Table contents: band gaps of 9 crystals of three elements, from PBE0@PBE calculations performed with GPAW 26.7.0. Structural relaxation was performed with PBE before the property calculations. Mean atomic masses are derived from the formulae and do not result from the calculations.

| crystal | structure | band gap (eV) | mean atomic mass (u) |
|---|---|---|---|
| SiGeO4 | P6_3 | 6.9 | 27 |
| Mg3Zn2O5 | Immm | 5.0 | 28 |
| Zn2SiO4 | I-42d | 5.2 | 32 |
| YAlO3 | cubic perovskite | 5.4 | 33 |
| YNbO4 | P2/c | 6.1 | 41 |
| ZnIn2O4 | spinel | 3.4 | 51 |
| LiBiO3 | R-3 | 3.1 | 53 |
| TaNO | P2_1/c | 4.0 | 70 |
| In2TeSe | Pmn2_1 | 1.8 | 109 |

SiGeO4 has the largest band gap in the table (6.9 eV), and In2TeSe has the smallest band gap (1.8 eV). A larger band gap is mostly accompanied by a lower mean atomic mass. For YNbO4 and Mg3Zn2O5 the trend does not hold: YNbO4 has the larger band gap (6.1 eV, 5.0 eV for Mg3Zn2O5), and its mean atomic mass of 41 u is higher than the 28 u of Mg3Zn2O5.